### Table of minimum optical phonon frequencies: crystals that contain antimony

For this sheet I ran RPBE calculations in SIESTA 5.4.2 on 8 crystals that contain antimony. The table gives the resulting minimum optical phonon frequencies. The column of mean atomic mass needs no calculation, since the formula determines it.

```json
[
  {"crystal": "KSbO2 (R-3m)", "min. optical phonon at Γ (cm⁻¹)": -119, "mean atomic mass (u)": 48.21},
  {"crystal": "In3Sb2P (I-4m2)", "min. optical phonon at Γ (cm⁻¹)": 39, "mean atomic mass (u)": 103.16},
  {"crystal": "In2SbAs (P-4m2)", "min. optical phonon at Γ (cm⁻¹)": 45, "mean atomic mass (u)": 106.58},
  {"crystal": "Ga3Sb2As (Imm2)", "min. optical phonon at Γ (cm⁻¹)": 58, "mean atomic mass (u)": 87.94},
  {"crystal": "Al3Sb2P (I-4m2)", "min. optical phonon at Γ (cm⁻¹)": 64, "mean atomic mass (u)": 59.24},
  {"crystal": "Al3Sb2As (Imm2)", "min. optical phonon at Γ (cm⁻¹)": 69, "mean atomic mass (u)": 66.56},
  {"crystal": "AlSbP2 (P-4m2)", "min. optical phonon at Γ (cm⁻¹)": 84, "mean atomic mass (u)": 52.67},
  {"crystal": "NiReSb (half-Heusler)", "min. optical phonon at Γ (cm⁻¹)": 125, "mean atomic mass (u)": 122.22}
]
```

In this table I find no clear relation between the minimum optical phonon frequency and the mean atomic mass. I find the highest minimum optical phonon frequency for NiReSb (125 cm⁻¹) and the lowest for KSbO2 (-119 cm⁻¹). Where the table gives a negative phonon frequency, the frequency is in fact imaginary. I take this to mean that the structure cannot be stable in this form.